Listed below are 6 crystals of space group Pmn2_1 that contain iodine with their lattice parameter a, band gap, effective hole mass and lattice parameter b, as obtained from PBE+D3(BJ) calculations in VASP 6.6.1.

| crystal | a (Å) | band gap (eV) | hole mass (mₑ) | b (Å) |
|---|---|---|---|---|
| Sb2TeSI2 | 4.137 | 0.947 | 0.7 | 8.7814 |
| As2SeSI2 | 3.870 | 1.109 | 0.6 | 8.4120 |
| BiSbSe2I2 | 4.152 | 1.347 | 0.7 | 8.6342 |
| Bi2Se2ICl | 4.133 | 1.407 | 0.7 | 8.5471 |
| BiSbS2I2 | 4.098 | 1.560 | 0.6 | 8.4335 |
| Bi2S2ICl | 4.080 | 1.743 | 0.9 | 8.3609 |

Of all entries, BiSbSe2I2 has the largest lattice parameter a, at 4.152 Å, and As2SeSI2 the smallest, at 3.870 Å. A tendency is seen for the lattice parameter b to be larger where the lattice parameter a is larger. Against this tendency, the lattice parameter b of BiSbSe2I2 (8.6342 Å) is smaller than that of Sb2TeSI2 (8.7814 Å), even though the lattice parameter a of BiSbSe2I2 (4.152 Å) is larger than that of Sb2TeSI2 (4.137 Å). A mean lattice parameter a of 4.129 Å is obtained for the 3 crystals that contain antimony, compared with 4.028 Å for the others.